Table of ionisation energy and minimum direct gap for films that contain silicon

Listed are 13 films that contain silicon with their ionisation energy and minimum direct gap, all calculated with HSE06@PBE as implemented in GPAW 26.7.0. The geometries were relaxed with PBE prior to these calculations.

| crystal | crystal structure | film | ionisation energy (eV) | minimum direct gap (eV) |
|---|---|---|---|---|
| MgSiO3(0001) | R-3 | 13.7 Å | 6.484 | 5.7 |
| Si3GeO8(010) | Immm | 9.1 Å | 9.161 | 4.8 |
| Si4SO7(110) | – | 12 Å, S at the surface | 7.963 | 4.4 |
| Si2GeN4(010) | P2_1/m | 6.0 Å | 7.026 | 2.8 |
| MgSiAs2(010) | Pna2_1 | 12.6 Å | 5.725 | 2.2 |
| ZnSiP2(110) | I-42d | 17.2 Å | 6.025 | 1.8 |
| SiGe4(001) | C2/m | 11.0 Å, H-capped | 5.112 | 1.8 |
| Si4Ge(100) | C2/m | 11.3 Å, H-capped | 5.141 | 1.8 |
| Si3Ge2(100) | C2/m | 11.4 Å, H-capped | 5.034 | 1.7 |
| ZrSiC2(11-20) | R3m | 9.9 Å | 3.984 | 1.6 |
| Si3GeC2(110) | C222_1 | 13.7 Å | 5.032 | 1.3 |
| Si3Ge(001) | P2/m | 20.3 Å, H-capped | 4.707 | 1.2 |
| SiGe2(001) | Cmcm | 16.4 Å, H-capped | 4.548 | 0.8 |

The minimum direct gap ranges from 0.8 eV for SiGe2(001) to 5.7 eV for MgSiO3(0001). As a rule, though not strictly, minimum direct gaps and ionisation energies rise together in this table. MgSiO3(0001) and Si4SO7(110) go against this tendency: MgSiO3(0001) has the larger minimum direct gap (5.7 eV against 4.4 eV), yet its ionisation energy is lower (6.484 eV against 7.963 eV). ZrSiC2(11-20) is also an exception: its minimum direct gap of 1.6 eV is larger than the 1.2 eV of Si3Ge(001), yet its ionisation energy of 3.984 eV is lower than that of Si3Ge(001) (4.707 eV). For the 3 crystals that contain oxygen, the mean minimum direct gap comes to 5.0 eV, while the other crystals give 1.7 eV.